The following 8 crystals that contain yttrium were calculated with PBE in CP2K 2026.2. The table gives their band gaps. No calculation is needed for the mean atomic mass, which is fixed by the formula.

| crystal | structure | mean atomic mass (u) | band gap (eV) |
|---|---|---|---|
| YScAlN3 | Pmmm | 34 | 0.54 |
| Y2Sc2AlN5 | R3m | 36 | 0.17 |
| YScGaN3 | Pmmm | 41 | 0.89 |
| YScInN3 | Pmmm | 48 | 1.01 |
| YS | rock salt | 60 | 0.00 |
| La2YS3 | Immm | 77 | 0.00 |
| YTe | rock salt | 108 | 0.00 |
| YAuPb | half-Heusler | 164 | 0.00 |

Moving down the group in YScAlN3 0.54 eV, YScGaN3 0.89 eV, YScInN3 1.01 eV, the band gap grows steadily. The band gap mostly decreases as the mean atomic mass increases, with some exceptions. Compare YScInN3 and YScAlN3: the mean atomic mass is 48 u for YScInN3 and 34 u for YScAlN3, so YScInN3 has the higher mean atomic mass. Its band gap is nevertheless larger, at 1.01 eV against 0.54 eV. A mean band gap of 0.65 eV is found for the 4 crystals that contain scandium. The other crystals average 0.00 eV.